Listed below are minimum direct gap and electron affinity for 8 films that contain mercury. None of the values is measured, since all come from PBEsol calculations in VASP.

| crystal | crystal structure | film | minimum direct gap (eV) | electron affinity (eV) |
|---|---|---|---|---|
| HgSe(110) | zinc blende | 13.1 Å | 0.2 | 5.024 |
| Hg5Te4S(100) | Imm2 | 4.5 Å | 1.3 | 3.807 |
| Zn2HgTe3(11-20) | P3m1 | 6.6 Å | 1.4 | 3.772 |
| Zn3Hg2Te5(100) | I-4m2 | 4.4 Å | 1.5 | 3.507 |
| Cd4HgTe5(11-20) | R3m | 4.6 Å | 1.8 | 3.483 |
| MgBeHgS3(11-20) | P3m1 | 3.9 Å | 2.5 | 3.468 |
| ZnCd3HgTe5(010) | Cm | 4.5 Å | 1.8 | 3.442 |
| Cd3HgTe4(010) | Cm | 4.6 Å | 2.1 | 3.413 |

The data show a tendency for the electron affinity and the minimum direct gap to move in opposite directions. A crystal with a larger electron affinity mostly has a smaller minimum direct gap. MgBeHgS3(11-20) runs against this tendency when compared with ZnCd3HgTe5(010). Its electron affinity is larger, with 3.468 eV as opposed to 3.442 eV. Its minimum direct gap, however, is larger, with 2.5 eV as opposed to 1.8 eV. HgSe(110) shows the largest electron affinity in the table, with 5.024 eV. Cd3HgTe4(010) lies at the other end, with 3.413 eV. The electron affinity is almost identical for Zn3Hg2Te5(100) (3.507 eV) and MgBeHgS3(11-20) (3.468 eV). The minimum direct gap, by contrast, is 1.5 eV for Zn3Hg2Te5(100) and 2.5 eV for MgBeHgS3(11-20).